## A look at bulk modulus, formation energy and volume per atom across crystals of space group I4_1/amd

This table lists bulk modulus, formation energy and volume per atom for 11 crystals of space group I4_1/amd, all calculated with PBEsol in GPAW.

```json
[
  {"crystal": "HfGeO4", "bulk modulus (GPa)": 218.7, "formation energy (eV/atom)": -2.6242, "volume per atom (Å³)": 11.7},
  {"crystal": "TiO2", "bulk modulus (GPa)": 191.8, "formation energy (eV/atom)": -3.1088, "volume per atom (Å³)": 11.4},
  {"crystal": "Si2Ge", "bulk modulus (GPa)": 88.8, "formation energy (eV/atom)": 0.0217, "volume per atom (Å³)": 21.0},
  {"crystal": "InPO4", "bulk modulus (GPa)": 150.3, "formation energy (eV/atom)": -2.0083, "volume per atom (Å³)": 11.1},
  {"crystal": "SiO2", "bulk modulus (GPa)": 235.3, "formation energy (eV/atom)": -2.6586, "volume per atom (Å³)": 8.8},
  {"crystal": "BSbO4", "bulk modulus (GPa)": 224.2, "formation energy (eV/atom)": -1.7424, "volume per atom (Å³)": 9.0},
  {"crystal": "Si2Sn", "bulk modulus (GPa)": 70.7, "formation energy (eV/atom)": 0.1358, "volume per atom (Å³)": 24.4},
  {"crystal": "ZrO2", "bulk modulus (GPa)": 183.3, "formation energy (eV/atom)": -3.5041, "volume per atom (Å³)": 14.1},
  {"crystal": "SrSi2", "bulk modulus (GPa)": 60.4, "formation energy (eV/atom)": -0.4242, "volume per atom (Å³)": 22.2},
  {"crystal": "SnO2", "bulk modulus (GPa)": 154.6, "formation energy (eV/atom)": -1.6919, "volume per atom (Å³)": 13.7},
  {"crystal": "HfO2", "bulk modulus (GPa)": 194.1, "formation energy (eV/atom)": -3.5160, "volume per atom (Å³)": 14.0}
]
```

Crystals with a larger volume per atom mostly have a lower bulk modulus. One exception is HfO2 against InPO4: HfO2 has the larger volume per atom (14.0 Å³ versus 11.1 Å³), but its bulk modulus is higher, 194.1 GPa versus 150.3 GPa. Averaged over the 8 crystals that contain oxygen, volume per atom comes to 11.7 Å³. For all the others it's 22.5 Å³. Here volume per atom neither rises nor falls all the way as one element moves down its group: TiO2 11.4 Å³, ZrO2 14.1 Å³, HfO2 14.0 Å³. Of all the crystals listed, Si2Sn comes out with the largest volume per atom, 24.4 Å³, while SiO2 has the smallest, 8.8 Å³.